For 8 crystals that contain carbon, the table gives basal-plane phonon-limited resistivity at 300 K and formation energy. The values come from r2SCAN calculations that I run in the unnamed code.

\begin{tabular}{lrr}
\hline
crystal & basal-plane phonon-limited resistivity at 300 K (μΩ cm) & formation energy (eV/atom) \\
\hline
Nb2V2CN3 (P3m1) & 46.37 & -0.923 \\
V3WSi2C2 (P3m1) & 39.28 & -0.447 \\
Ti4CN2 (I4/mmm) & 38.46 & -1.483 \\
Ti2AlC (P6\_3/mmc) & 8.40 & -0.830 \\
ZrTa2C3 (P-3m1) & 21.39 & -0.884 \\
V2GaC (R3m) & 14.40 & -0.602 \\
TiNbCN (I4\_1md) & 18.31 & -1.260 \\
TaVC2 (R3m) & 24.95 & -0.131 \\
\hline
\end{tabular}

Here the basal-plane phonon-limited resistivity at 300 K and the formation energy seem unrelated, at least in any way the table makes clear.